### Calculated band gap, Young's modulus and elastic constant C33 for crystals that contain indium

The data set contains 9 crystals that contain indium. For each, the band gap, Young's modulus and elastic constant C33 were calculated with PBE, using the unnamed plane-wave code.

| crystal | band gap (eV) | Young's modulus (GPa) | C33 (GPa) |
|---|---|---|---|
| In3AsN2 (I-4m2) | 0.00 | 75 | 100.70 |
| InCu2Sb (P-6m2) | 0.00 | 81 | 138.49 |
| Y2Ga5In (I4/mmm) | 0.00 | 82 | 110.73 |
| GaInP2 (R3m) | 0.53 | 96 | 137.07 |
| ScInN2 (P3m1) | 1.39 | 129 | 163.06 |
| In2MoO6 (P4_2/mnm) | 0.89 | 176 | 332.39 |
| ScInO3 (R3c) | 2.72 | 178 | 219.66 |
| Sc2AlInO6 (R3) | 3.62 | 204 | 256.60 |
| Sc2InN3 (I4/mmm) | 0.59 | 300 | 298.16 |

Separating the 3 crystals that contain oxygen from the others gives mean values of the band gap of 2.41 eV and 0.42 eV, respectively. The band gap and the Young's modulus broadly increase together: where the band gap is larger, the Young's modulus is usually higher. One case that departs from this is ScInN2, whose band gap of 1.39 eV exceeds the 0.59 eV of Sc2InN3, while its Young's modulus of 129 GPa is lower than the 300 GPa of Sc2InN3.